### Computed Young's modulus, Debye temperature and elastic constant C11 across crystals of space group P-3m1

Calculated with PBEsol in the unnamed code, the Young's modulus, Debye temperature and elastic constant C11 of 19 crystals of space group P-3m1 are collected in the table below.

| crystal | Young's modulus (GPa) | elastic Debye temperature (K) | C11 (GPa) |
|---|---|---|---|
| MgCdTe2 | 38.56 | 170 | 72 |
| Sm2TeS2 | 52.89 | 201 | 78 |
| AgPdSn2 | 65.43 | 198 | 112 |
| CdAg2Au | 80.04 | 197 | 156 |
| SrCd2F6 | 80.35 | 319 | 127 |
| Cd3SeS2 | 91.86 | 283 | 124 |
| Nb3SnPb2O9 | 101.62 | 302 | 246 |
| ZnNiSn2 | 103.93 | 279 | 138 |
| Y3Sb2S | 109.95 | 307 | 125 |
| ScInCu2O4 | 114.40 | 390 | 197 |
| Al2CuRu3 | 277.96 | 489 | 408 |
| Ti2RuC2N | 341.32 | 688 | 430 |
| Al2InN3 | 377.31 | 782 | 459 |
| TaNbC2 | 426.42 | 581 | 517 |
| Zr2RuN3 | 426.48 | 675 | 543 |
| Zr2VC3 | 436.12 | 765 | 482 |
| HfTi2N3 | 459.29 | 707 | 516 |
| AlWN2 | 527.20 | 701 | 613 |
| VWC2 | 549.11 | 694 | 568 |

Where Young's modulus is higher, Debye temperature is usually higher too. Compare VWC2 with Al2InN3. The Young's modulus of VWC2 is higher (549.11 GPa against 377.31 GPa), yet its Debye temperature (694 K) is lower than that of Al2InN3 (782 K).

Another departure from the trend involves ZnNiSn2 and SrCd2F6. Although the Young's modulus of ZnNiSn2 is higher (103.93 GPa versus 80.35 GPa), its Debye temperature of 279 K is lower than the value of 319 K for SrCd2F6. Of all entries, Al2InN3 has the highest Debye temperature at 782 K, while MgCdTe2 has the lowest at 170 K.